For 7 crystals of three elements, the degree of spin polarisation near the Fermi level and density of states near the Fermi level were calculated at the r2SCAN level in VASP 6.6.1. The results are tabulated below. All calculations used structures previously relaxed at the PBEsol level. No calculation was needed for the mean atomic mass, which followed from the formula.

| crystal | degree of spin polarisation (%) | DOS within 0.2 eV of the Fermi level (states/eV per atom) | mean atomic mass (u) |
|---|---|---|---|
| InFeO3 (R-3c) | 29.1 | 0.331 | 44 |
| Ta4Cr2N3 (C2/m) | 47.4 | 0.493 | 97 |
| Fe3Co2Pt (P4/mmm) | 48.1 | 0.504 | 80 |
| Mn3Zn4Mo (P4/mmm) | 14.8 | 0.533 | 65 |
| NdAl2Ni (Cmcm) | 4.5 | 0.598 | 64 |
| Co3PdPt2 (P3m1) | 61.9 | 0.830 | 112 |
| NdAgSn (P6_3mc) | 78.3 | 1.880 | 124 |

As a rule, where the degree of spin polarisation near the Fermi level was higher, the mean atomic mass was higher too. Against the tendency, InFeO3 shows a higher degree of spin polarisation near the Fermi level than Mn3Zn4Mo (29.1 % vs. 14.8 %), while its mean atomic mass is lower (44 u vs. 65 u). Of all entries, NdAgSn had the highest degree of spin polarisation near the Fermi level (78.3 %) and NdAl2Ni the lowest (4.5 %).